# Properties of crystals of space group P4/nmm: maximum atomic spin moments

This table contains maximum atomic spin moments of 11 crystals of space group P4/nmm, computed at the LDA level with SIESTA. The crystal structures had been relaxed beforehand with PBEsol. No calculation is involved in the mean atomic mass, which is fixed by the formula.

```
crystal     max. spin moment of an atom (μB)  mean atomic mass (u)
CoPdGe                                 0.395                  79.3
Co2Sb                                  0.713                  79.9
YMnAl                                  2.211                  56.9
CaMnZn2                                3.038                  56.4
TiMnCo4Sn2                             3.151                  72.0
TiMnCo4Pb2                             3.248                  94.1
MnPbAsF                                3.304                  89.0
MnInNiCu                               3.371                  73.0
LiMnAs                                 3.509                  45.6
BaMnAsF                                3.542                  71.5
MnInNiAu                               3.549                 106.4
```

In these data, the maximum atomic spin moment gives no clear indication of the mean atomic mass.